Table of formation energy, lattice parameter b, effective hole mass and volume per atom for crystals of space group I2_12_12_1 that contain phosphorus

This table collects calculated formation energy, lattice parameter b, effective hole mass and volume per atom for 7 crystals of space group I2_12_12_1 that contain phosphorus, obtained with HSE06 in VASP 6.6.1.

| crystal | formation energy (eV/atom) | b (Å) | hole mass (mₑ) | volume per atom (Å³) |
|---|---|---|---|---|
| ZnSiAsP | -0.327 | 5.5303 | 0.3 | 20.28 |
| ZnSiSbP | -0.131 | 5.7808 | 0.2 | 23.03 |
| ZnSnAsP | -0.257 | 5.7800 | 0.2 | 24.04 |
| ZnGeSbP | -0.099 | 5.8316 | 0.1 | 24.08 |
| MgSnAsP | -0.389 | 6.0184 | 0.3 | 26.16 |
| MgSnSbP | -0.251 | 6.2782 | 0.2 | 29.25 |
| MgSnBiP | -0.168 | 6.3725 | 0.1 | 30.21 |

- Crystals with a larger lattice parameter b tend to have a larger volume per atom.
- Compared with ZnSnAsP, ZnSiSbP goes against the tendency. Its lattice parameter b is larger (5.7808 Å against 5.7800 Å), but its volume per atom is smaller (23.03 Å³ against 24.04 Å³).
- In the series MgSnAsP 26.16 Å³, MgSnSbP 29.25 Å³, MgSnBiP 30.21 Å³, the volume per atom rises at each step down the group.
- The largest volume per atom in the table belongs to MgSnBiP, at 30.21 Å³, and the smallest to ZnSiAsP, at 20.28 Å³.